Calculated values of density of states near the Fermi level and Fermi velocity for 11 crystals that contain silver follow. Method: PBE. Program: CP2K. All structures had been relaxed with r2SCAN prior to the calculations. The mean atomic mass is not a calculated result. It follows from the formula.

| crystal | mean atomic mass (u) | DOS within 0.2 eV of the Fermi level (states/eV per atom) | mean Fermi velocity (×10⁵ m/s) |
|---|---|---|---|
| Ga3Ag (Cmmm) | 79.26 | 0.4 | 11.344 |
| TiZnAg2 (Heusler) | 82.25 | 0.5 | 4.159 |
| InCuAg2 (P-6m2) | 98.53 | 0.3 | 10.554 |
| AgAuSeS (R3m) | 103.97 | 0.8 | 4.541 |
| HfGa2Ag (P4/mmm) | 106.45 | 0.3 | 7.269 |
| GaAgTe2 (R-3m) | 108.20 | 0.5 | 6.553 |
| Ag3Sb (Pmm2) | 111.34 | 0.3 | 9.254 |
| In3Ag (Cmmm) | 113.08 | 0.4 | 11.366 |
| AgSn3 (Cmmm) | 116.00 | 0.4 | 8.964 |
| AgPt3 (Cu3Au type) | 173.28 | 0.9 | 4.158 |
| AgBi3 (Cmmm) | 183.70 | 0.5 | 8.212 |

In most cases, the Fermi velocity is lower where the density of states near the Fermi level is higher. One case against the trend: for Ga3Ag the density of states near the Fermi level is 0.4 states/eV per atom and the Fermi velocity is 11.344 ×10⁵ m/s, for HfGa2Ag the density of states near the Fermi level is 0.3 states/eV per atom and the Fermi velocity is 7.269 ×10⁵ m/s. The higher density of states near the Fermi level here comes with the higher Fermi velocity. Likewise, In3Ag has a higher density of states near the Fermi level than Ag3Sb (0.4 states/eV per atom, 0.3 states/eV per atom), and still its Fermi velocity of 11.366 ×10⁵ m/s is higher than the 9.254 ×10⁵ m/s found for Ag3Sb. Of all entries, In3Ag shows the highest Fermi velocity (11.366 ×10⁵ m/s) and AgPt3 the lowest Fermi velocity (4.158 ×10⁵ m/s).